# Net spin moment per atom and degree of spin polarisation near the Fermi level of crystals of four elements

The net spin moment per atom and degree of spin polarisation near the Fermi level shown below were computed for 11 crystals of four elements using r2SCAN in VASP. The crystal structures entering these calculations had been relaxed with PBE in a prior step. The mean atomic mass listed in the table follows from the formula alone and was not computed.

| crystal | structure | net moment per atom (μB) | mean atomic mass (u) | degree of spin polarisation (%) |
|---|---|---|---|---|
| Ca2NbMnO6 | P4/mmm | 0.384 | 32 | 55.8 |
| TiCrMoN3 | P3m1 | 0.381 | 40 | 23.7 |
| Ba2MnNiO6 | P4/mmm | 0.477 | 48 | 4.0 |
| Ti4CoNiCu2 | P4mm | 0.167 | 55 | 13.5 |
| Mn3GaFe3Ge | P4mm | 2.031 | 59 | 63.1 |
| MnAlInNi | P4/mmm | 0.793 | 64 | 6.5 |
| TiCoCuRu | P4mm | 0.310 | 68 | 59.7 |
| Al3CoPtRh | P4mm | 0.163 | 73 | 25.4 |
| Co2Pd4SiGe2 | Pm | 0.218 | 80 | 44.5 |
| CeTi2Ge2Sb | P4mm | 0.474 | 84 | 59.1 |
| Al2CoPtRu2 | P4mm | 0.600 | 85 | 15.8 |

At one end of the range stands Mn3GaFe3Ge, with a degree of spin polarisation near the Fermi level of 63.1 %, and at the other Ba2MnNiO6, with 4.0 %. The degree of spin polarisation near the Fermi level does not follow the mean atomic mass in any recognizable way across these crystals. If we separate the 3 crystals that contain nickel from the rest, their mean degree of spin polarisation near the Fermi level is 8.0 %, against 43.4 % for the others.